The mean nearest-neighbour distance and density of crystals that contain silicon

In this example, VASP and r2SCAN+rVV10 were used to calculate the mean nearest-neighbour distance and density for 18 crystals that contain silicon, and the results are collected in the table below. The column with the mean atomic mass is worked out from the formula and is not an output of the calculations.

| crystal | mean nearest-neighbour distance (Å) | density (g/cm³) | mean atomic mass (u) |
|---|---|---|---|
| Al2Si2TeS (P2/m) | 2.39 | 3.06 | 44.97 |
| TiSi2C3 (P3m1) | 1.83 | 3.65 | 23.34 |
| Ti3TaSi4 (Pmmm) | 2.59 | 6.17 | 54.61 |
| Ti2SiO2 (I-4m2) | 1.97 | 3.30 | 31.16 |
| SiGe (NiAs type) | 2.61 | 4.71 | 50.36 |
| SiPbC2 (Pmm2) | 1.89 | 6.87 | 64.83 |
| SiPb3C2 (P3m1) | 2.20 | 9.16 | 112.28 |
| AlSiSe (R-3m) | 2.41 | 3.17 | 44.68 |
| NbSiC2 (R3m) | 1.77 | 4.74 | 36.25 |
| CaAlSiH (P3m1) | 2.08 | 2.31 | 24.04 |
| V2Si3Ge (Amm2) | 2.56 | 5.50 | 43.13 |
| OsSi (P2_13) | 2.38 | 13.48 | 109.16 |
| Si4Ge5Pb2C (P3m1) | 2.37 | 5.79 | 75.16 |
| HfSi2C3 (P3m1) | 1.87 | 6.58 | 45.12 |
| NiAu2PtSi4 (Pm) | 2.33 | 9.80 | 95.01 |
| SrAlSiH (P3m1) | 2.11 | 3.15 | 35.92 |
| LaNbSi2O8 (I-4m2) | 1.74 | 4.89 | 34.66 |
| Si3Ge2Sn3C4 (P3m1) | 2.07 | 5.19 | 52.81 |

A quick scan shows that the density ranges from 2.31 g/cm³ for CaAlSiH up to 13.48 g/cm³ for OsSi. As a general pattern, the density tends to be higher where the mean atomic mass is higher. Some crystals may not follow it. Exceptions do occur, such as Al2Si2TeS compared with LaNbSi2O8. With 44.97 u against 34.66 u, Al2Si2TeS has the higher mean atomic mass, but its density (3.06 g/cm³) is lower than that of LaNbSi2O8 (4.89 g/cm³). Compare the volumes per atom: 24.4 Å³ for Al2Si2TeS and 11.8 Å³ for LaNbSi2O8. This explains why Al2Si2TeS is the less dense crystal even though its atoms are heavier, because density is mean atomic mass divided by volume per atom. The 4 crystals that contain aluminium have a mean density of 2.92 g/cm³. For the others, the mean is 6.42 g/cm³.